This table collects calculated maximum zone-centre phonon frequency without LO shift, mean nearest-neighbour distance and minimum optical phonon frequency for 12 crystals of three elements, obtained with SevenNet-l3i5 in SevenNet. The mean atomic mass was not calculated with the method above. It follows from the chemical formula.

| crystal | structure | max. phonon at Γ, no LO shift (cm⁻¹) | mean nearest-neighbour distance (Å) | min. optical phonon at Γ (cm⁻¹) | mean atomic mass (u) |
|---|---|---|---|---|---|
| CdCoO3 | C2/c | 568.1 | 1.9093 | 46 | 44 |
| Cd2Ru2O7 | Fd-3m | 638.9 | 2.0208 | 55 | 49 |
| MnSnO3 | R3c | 627.0 | 2.0880 | 125 | 44 |
| TiTaC | P3m1 | 640.8 | 2.1434 | 183 | 80 |
| Zr4GeO10 | Immm | 654.8 | 2.1671 | -275 | 40 |
| Ni3PdSi4 | Pmc2_1 | 398.2 | 2.3152 | 69 | 49 |
| LuPt4P2 | P4_2/mnm | 369.6 | 2.3868 | -55 | 145 |
| Al5In2P7 | I-4m2 | 417.4 | 2.4174 | 55 | 42 |
| TaNbSe5 | P2/m | 257.9 | 2.4879 | -33 | 96 |
| Co2Ni5Pt | P4/mmm | 289.8 | 2.4994 | 113 | 76 |
| Y6Al2O | Fm-3m | 302.7 | 2.5799 | -75 | 67 |
| AuPt2Sn | Heusler | 123.8 | 2.8457 | 91 | 176 |

The mean nearest-neighbour distance ranges from 1.9093 Å for CdCoO3 to 2.8457 Å for AuPt2Sn. Crystals with a larger mean nearest-neighbour distance mostly have a lower maximum zone-centre phonon frequency without LO shift. An exception is Zr4GeO10, whose mean nearest-neighbour distance of 2.1671 Å is larger than that of CdCoO3 (1.9093 Å), while its maximum zone-centre phonon frequency without LO shift, 654.8 cm⁻¹, is higher than that of CdCoO3, 568.1 cm⁻¹. The tendency also fails for Y6Al2O and TaNbSe5. Although Y6Al2O has the larger mean nearest-neighbour distance, 2.5799 Å against 2.4879 Å for TaNbSe5, its maximum zone-centre phonon frequency without LO shift of 302.7 cm⁻¹ is higher than that of TaNbSe5, which is 257.9 cm⁻¹. The phonon frequencies are listed in the table, where imaginary frequencies are written as negative numbers. Any such value means the structure is not stable in this form.